The table lists the maximum zone-centre phonon frequency without LO shift and volume per atom of 13 crystals that contain zinc, calculated with MACE-MPA-0 in MACE. The mean atomic mass comes from the formula alone, not from the calculations.

```
crystal             max. phonon at Γ, no LO shift (cm⁻¹)  mean atomic mass (u)  volume per atom (Å³)
Zn2CoTe3 (Imm2)                                   199.81                 95.42                  28.2
MgZnAl4S8 (F-43m)                                 412.08                 32.44                  18.7
ZnCr4FeS8 (F-43m)                                 352.06                 41.83                  17.9
ScZn5 (P6/mmm)                                    265.97                 61.98                  16.0
Ti2ZnNi (P4/mmm)                                  231.70                 54.95                  14.6
CaZr2ZnO6 (P4/mmm)                                748.40                 38.39                  14.3
ZnNi3Ru2 (P4/mmm)                                 225.23                 73.93                  12.3
ZnCuO2 (Cm)                                       483.72                 40.23                  12.1
ZnGeN2 (P3m1)                                     715.74                 41.51                  12.1
Zn2GePbO6 (R3)                                    590.76                 50.66                  11.4
ZnSiO3 (Cm)                                       989.66                 28.29                  10.5
Zn2Al3GaO8 (R-3m)                                 699.38                 29.24                  10.0
Mg5Zn2O7 (C2/m)                                   545.58                 26.02                   9.8
```

Highest value of maximum zone-centre phonon frequency without LO shift: ZnSiO3, 989.66 cm⁻¹. Lowest value: Zn2CoTe3, 199.81 cm⁻¹. Crystals with a higher maximum zone-centre phonon frequency without LO shift mostly have a lower mean atomic mass. CaZr2ZnO6 and Mg5Zn2O7 run against this tendency. CaZr2ZnO6 has the higher maximum zone-centre phonon frequency without LO shift, 748.40 cm⁻¹ against 545.58 cm⁻¹, but its mean atomic mass, 38.39 u, is higher than the 26.02 u of Mg5Zn2O7. Another counterexample: the maximum zone-centre phonon frequency without LO shift is higher for ZnGeN2 (715.74 cm⁻¹) than for MgZnAl4S8 (412.08 cm⁻¹), whereas the mean atomic mass is higher for ZnGeN2 (41.51 u) than for MgZnAl4S8 (32.44 u).